For each of 18 films with (11-20) faces, the ionisation energy, minimum direct gap and electron affinity were calculated using HSE06 as implemented in VASP 6.6.1, and the results are collected in the following table. Structural relaxation had been carried out with PBEsol before the present calculations.

```
crystal           crystal structure             film  ionisation energy (eV)  minimum direct gap (eV)  electron affinity (eV)
ZnS(11-20)                 wurtzite            3.8 Å                   7.002                     4.32                    2.68
Al4AsP3(11-20)                  R3m            3.9 Å                   6.424                     3.01                    3.51
InTlS2(11-20)                  R-3m            3.8 Å                   6.378                     2.62                    3.76
SnC(11-20)                 wurtzite  3.6 Å, H-capped                   6.024                     4.84                    1.43
AlInP2(11-20)                  P3m1            8.0 Å                   6.017                     2.60                    3.56
MgGeN2(11-20)                  P3m1            6.4 Å                   5.861                     2.25                    3.61
AlInAs2(11-20)                  R3m            4.2 Å                   5.797                     2.58                    3.40
Ga2InAs2P(11-20)               P3m1            4.0 Å                   5.733                     2.55                    3.34
Si(11-20)                  P6_3/mmc  5.7 Å, H-capped                   5.691                     3.11                    2.74
HgZnTe2(11-20)                 P3m1            8.9 Å                   5.665                     2.04                    3.62
HgCdTe2(11-20)                  R3m            4.6 Å                   5.605                     2.31                    3.29
SiGeSn2(11-20)                  R3m  4.3 Å, H-capped                   5.323                     2.62                    2.90
In3SbAsP(11-20)                P3m1            8.7 Å                   5.242                     1.55                    3.70
Ge2SnSe3(11-20)                P3m1            4.0 Å                   5.172                     1.88                    3.62
CdPb3S4(11-20)                 R-3m            6.1 Å                   5.089                     1.01                    4.20
VGaC2(11-20)                 P6_3mc            8.3 Å                   4.877                     1.23                    3.80
NaS(11-20)                 P6_3/mmc           11.1 Å                   4.739                     2.42                    2.36
GeSnTe2(11-20)                 C2/m            8.6 Å                   4.595                     0.80                    3.89
```

On the whole, the minimum direct gap tends to be larger where the ionisation energy is higher. MgGeN2(11-20) and SiGeSn2(11-20) provide a counterexample. The ionisation energy of MgGeN2(11-20) is higher (5.861 eV against 5.323 eV), but the minimum direct gap of MgGeN2(11-20) is smaller (2.25 eV against 2.62 eV). Across the table, the ionisation energy is highest for ZnS(11-20) (7.002 eV) and lowest for GeSnTe2(11-20) (4.595 eV).